### Calculated mean nearest-neighbour distance and surface energy of films with (101) faces

The table below lists the mean nearest-neighbour distance and surface energy of 8 films with (101) faces. All values were calculated with SevenNet-0+D3(BJ) in SevenNet.

| crystal | crystal structure | film | mean nearest-neighbour distance (Å) | surface energy (J/m²) |
|---|---|---|---|---|
| TiO2(101) | P4_2/mnm | 9.9 Å | 1.849 | 1.21 |
| ZrO2(101) | P4_2/nmc | 11.8 Å | 2.095 | 1.29 |
| Ca4SiGe(101) | P4/mmm | 12.3 Å | 3.053 | 0.60 |
| Li4WO4(101) | I4/m | 11.6 Å | 1.911 | 0.69 |
| BeO(101) | P4_2/mnm | 11.6 Å | 1.574 | 2.02 |
| SnO2(101) | rutile | 13.3 Å | 2.054 | 1.62 |
| Bi2SeO2(101) | I4/mmm | 3.7 Å | 2.314 | 0.63 |
| Ba3In2O6(101) | I4/mmm | 12.3 Å | 2.268 | 0.82 |

In most cases, a higher surface energy goes together with a smaller mean nearest-neighbour distance. Comparing ZrO2(101) with Li4WO4(101) shows an exception. The surface energy of ZrO2(101) is higher (1.29 J/m² against 0.69 J/m²), while its mean nearest-neighbour distance is larger (2.095 Å against 1.911 Å). SnO2(101) and TiO2(101) likewise go against the tendency. With a surface energy of 1.62 J/m², SnO2(101) is above TiO2(101) at 1.21 J/m². Even so, the mean nearest-neighbour distance of SnO2(101) is larger: 2.054 Å against 1.849 Å. The mean nearest-neighbour distance ranges from 1.574 Å for BeO(101) to 3.053 Å for Ca4SiGe(101).